The following table summarises the net spin moment per atom and volume per atom obtained so far for 9 crystals that contain scandium. Every value comes from a calculation with PBEsol, run in VASP.

```json
[
  {"crystal": "LaScFe4 (F-43m)", "net moment per atom (μB)": 1.1, "volume per atom (Å³)": 14.85},
  {"crystal": "ScCrInC (P-6m2)", "net moment per atom (μB)": 0.3, "volume per atom (Å³)": 14.78},
  {"crystal": "Ba2Sc2MnO6 (I4/mmm)", "net moment per atom (μB)": 0.3, "volume per atom (Å³)": 14.57},
  {"crystal": "Sc2FeSO3 (P-6m2)", "net moment per atom (μB)": 0.5, "volume per atom (Å³)": 14.28},
  {"crystal": "La3Sc2TiO9 (Cmmm)", "net moment per atom (μB)": 0.0, "volume per atom (Å³)": 12.82},
  {"crystal": "LaSc2TiO6 (R3)", "net moment per atom (μB)": 0.1, "volume per atom (Å³)": 12.30},
  {"crystal": "CaSc2FeO6 (R-3)", "net moment per atom (μB)": 0.2, "volume per atom (Å³)": 11.57},
  {"crystal": "Sc3FeC4 (Immm)", "net moment per atom (μB)": 0.1, "volume per atom (Å³)": 10.84},
  {"crystal": "ScTiAl2O6 (P-3m1)", "net moment per atom (μB)": 0.1, "volume per atom (Å³)": 10.10}
]
```

The largest net spin moment per atom in the table belongs to LaScFe4 (1.1 μB), and the smallest to La3Sc2TiO9 (0.0 μB). In most cases, the crystals whose net spin moment per atom is larger are also those whose volume per atom is larger. The comparison between CaSc2FeO6 and La3Sc2TiO9 runs the other way. Although the net spin moment per atom of CaSc2FeO6 is larger, at 0.2 μB against 0.0 μB, its volume per atom is smaller, at 11.57 Å³ against 12.82 Å³.